Crystals that contain iodine: band gaps

The table lists the band gaps of 8 crystals that contain iodine, calculated with GLLB-SC in GPAW. Structure relaxation was done separately, with rev-vdW-DF2, before these runs. No calculation is needed for the mean atomic mass, since the formula determines it.

| crystal | structure | mean atomic mass (u) | band gap (eV) |
|---|---|---|---|
| PtI2 | P2_1/c | 149.63 | 1.62 |
| CdGe2I6 | P-3m1 | 113.23 | 2.82 |
| GeI2 | R-3m | 108.81 | 3.07 |
| CdPbI4 | P2/m | 137.87 | 3.15 |
| IF3 | Cmc2_1 | 45.97 | 3.29 |
| Ca3SnI8 | P3m1 | 104.51 | 3.38 |
| PbIF | P4/nmm | 117.70 | 3.41 |
| PbI2 | P6_3mc | 153.67 | 3.70 |

The band gap is largest for PbI2, at 3.70 eV, and smallest for PtI2, at 1.62 eV. Sorting the rows by band gap leaves the mean atomic mass without any recognisable pattern. For the 3 entries that contain lead, the mean band gap comes to 3.42 eV. The other entries average 2.84 eV.